**Table of maximum atomic spin moment and Fermi velocity for crystals of three elements**

Below are 10 crystals of three elements with their maximum atomic spin moment and Fermi velocity. The values come from calculations with LDA, run in SIESTA. Before these calculations, the structures were relaxed with PBEsol.

| crystal | structure | max. spin moment of an atom (μB) | mean Fermi velocity (×10⁵ m/s) |
|---|---|---|---|
| MnNiSb | half-Heusler | 3.7 | 7.809 |
| MnCoS2 | R-3m | 3.6 | 2.944 |
| CrFeTe2 | P-3m1 | 3.1 | 3.650 |
| Fe2PdPt | Pmmm | 2.9 | 4.346 |
| GaFeCo2 | Heusler | 2.7 | 4.732 |
| Fe2CoPd | Pmmm | 2.7 | 2.748 |
| FeCoNi | I4mm | 2.5 | 2.586 |
| AlCo2Ni | Pmmm | 0.9 | 1.988 |
| Ni2PdPt | Cmmm | 0.7 | 2.525 |
| CoNiRu | I4mm | 0.0 | 2.678 |

Crystals with a higher Fermi velocity mostly have a larger maximum atomic spin moment. The tendency does not hold for GaFeCo2 and MnCoS2. The Fermi velocity of GaFeCo2 is higher (4.732 ×10⁵ m/s, against 2.944 ×10⁵ m/s for MnCoS2). Its maximum atomic spin moment is smaller (2.7 μB, against 3.6 μB). Compare also CoNiRu with AlCo2Ni. CoNiRu has the higher Fermi velocity of the two (2.678 ×10⁵ m/s and 1.988 ×10⁵ m/s). Even so, the maximum atomic spin moment of CoNiRu is smaller: 0.0 μB, against 0.9 μB for AlCo2Ni. The 6 crystals that contain cobalt have a mean Fermi velocity of 2.946 ×10⁵ m/s. The others have a mean of 4.582 ×10⁵ m/s.